### Computed elastic constant C12 and density for crystals that contain tin

For 14 crystals that contain tin, the elastic constant C12 and density come from calculations with PBEsol in the unnamed plane-wave code. The table collects them. These calculations do not show whether all of these crystals can be made. Some exist only on paper.

| crystal | structure | C12 (GPa) | density (g/cm³) |
|---|---|---|---|
| GaAuSnS4 | I-4 | 22.76 | 5.32 |
| Ge7Sn | P3m1 | 39.55 | 5.37 |
| Sn2SeS | P4/mmm | 62.75 | 5.77 |
| Sn3N4 | P31c | 90.89 | 5.79 |
| GeSnO2 | P4mm | 103.28 | 6.04 |
| Ti12GaIn2Sn | P-6m2 | 103.57 | 6.06 |
| Sn4Te3Se | R3m | 18.63 | 6.39 |
| GaSn2 | fluorite | 46.27 | 6.51 |
| SnTe | R3m | 18.83 | 6.58 |
| BaSnO2 | P4mm | 84.11 | 6.68 |
| Zr5Sn3 | P6_3/mcm | 105.32 | 7.63 |
| In2Ag2SnSb | P-4m2 | 68.24 | 7.76 |
| NiPdSn4 | P4/mmm | 85.17 | 8.40 |
| Hf2GeSn | R3m | 66.29 | 10.44 |

At the top of the range in elastic constant C12 is Zr5Sn3, with 105.32 GPa. At the bottom is Sn4Te3Se, with 18.63 GPa. The data give no clear trend between the elastic constant C12 and the density.